Density of states near the Fermi level, distance to the site's neighbours and change in volume per atom of titanium-doped crystals

Given below are density of states near the Fermi level, distance to the site's neighbours and change in volume per atom of 9 titanium-doped crystals, as calculated with r2SCAN+SOC using the unnamed plane-wave code.

```
crystal    crystal structure                      defect  DOS within 0.4 eV of the Fermi level (states/eV per atom)  mean distance to neighbours (Å)  change in volume (%)
NbIr                  P4/mmm  Ti-doped, cell of 32 atoms                                                       0.83                             2.81                -0.309
Hf4Co7Ge6              Im-3m  Ti-doped, cell of 34 atoms                                                       0.52                             2.73                -0.848
HfB2                  P6/mmm  Ti-doped, cell of 24 atoms                                                       0.10                             2.47                -1.519
ReB2                P6_3/mmc  Ti-doped, cell of 24 atoms                                                       0.21                             2.27                 0.492
TaC                rock salt  Ti-doped, cell of 54 atoms                                                       0.28                             2.23                -0.234
TaNb2C3                 P2/m  Ti-doped, cell of 24 atoms                                                       0.34                             2.22                -0.632
Nb2GaC              P6_3/mmc  Ti-doped, cell of 32 atoms                                                       0.38                             2.13                -0.444
Nb4O5               P4_2/nmc  Ti-doped, cell of 36 atoms                                                       0.32                             2.05                -0.336
LuH2                fluorite  Ti-doped, cell of 24 atoms                                                       0.20                             2.01                -4.188
```

Ti-doped ReB2 has the largest change in volume per atom in the table, at 0.492 %. Ti-doped LuH2 has the smallest, at -4.188 %. No consistent trend links the change in volume per atom to the distance to the site's neighbours across these crystals.